Minimum direct gaps of crystals that contain oxygen

For 10 crystals that contain oxygen, we calculated the minimum direct gaps with LDA (VWN), using FLEUR. The results are collected in the table below. The relaxation of the structures was carried out with PBE, before the calculations reported here. The column with the mean atomic mass needs no calculation, since the formula fixes it.

```json
[
  {"crystal": "LiYTeO (P3m1)", "mean atomic mass (u)": 60, "minimum direct gap (eV)": 0.431},
  {"crystal": "MgZn3O4 (Pmm2)", "mean atomic mass (u)": 36, "minimum direct gap (eV)": 1.123},
  {"crystal": "GaInO3 (P6_3/mmc)", "mean atomic mass (u)": 47, "minimum direct gap (eV)": 1.425},
  {"crystal": "HfTiO4 (Cmmm)", "mean atomic mass (u)": 48, "minimum direct gap (eV)": 2.095},
  {"crystal": "Si2GeSnO8 (Immm)", "mean atomic mass (u)": 31, "minimum direct gap (eV)": 2.096},
  {"crystal": "Y2ZnO4 (R3m)", "mean atomic mass (u)": 44, "minimum direct gap (eV)": 2.180},
  {"crystal": "PbZrO3 (Pnma)", "mean atomic mass (u)": 69, "minimum direct gap (eV)": 2.620},
  {"crystal": "Lu2O3 (P-3m1)", "mean atomic mass (u)": 80, "minimum direct gap (eV)": 3.753},
  {"crystal": "ZrO2 (I4_1/amd)", "mean atomic mass (u)": 41, "minimum direct gap (eV)": 4.003},
  {"crystal": "Mg2SiGeO6 (R3)", "mean atomic mass (u)": 25, "minimum direct gap (eV)": 4.454}
]
```

In this table, the minimum direct gap and the mean atomic mass show no clear relation. Mg2SiGeO6 has the largest minimum direct gap in the table, 4.454 eV, and LiYTeO the smallest, 0.431 eV.